For 6 crystals that contain rhodium, the table gives the minimum direct gaps as calculated with PBEsol. The calculations were run in FLEUR MaX-R8.1. Unlike the other columns, the mean atomic mass needs no calculation, since it is fixed by the formula alone.

```
crystal	structure	minimum direct gap (eV)	mean atomic mass (u)
Rh2O3	R-3c	0.83	51
CuRhO2	R-3m	0.99	50
KRhO2	R-3m	1.65	44
MgRh2O4	spinel	1.05	42
NaRhO2	R-3m	1.36	39
LiRhO2	R-3m	1.42	35
```

In this table, a larger minimum direct gap mostly goes along with a lower mean atomic mass. This does not hold for KRhO2 and NaRhO2. Although KRhO2 has the larger minimum direct gap of the two (1.65 eV against 1.36 eV), its mean atomic mass is higher, at 44 u against 39 u.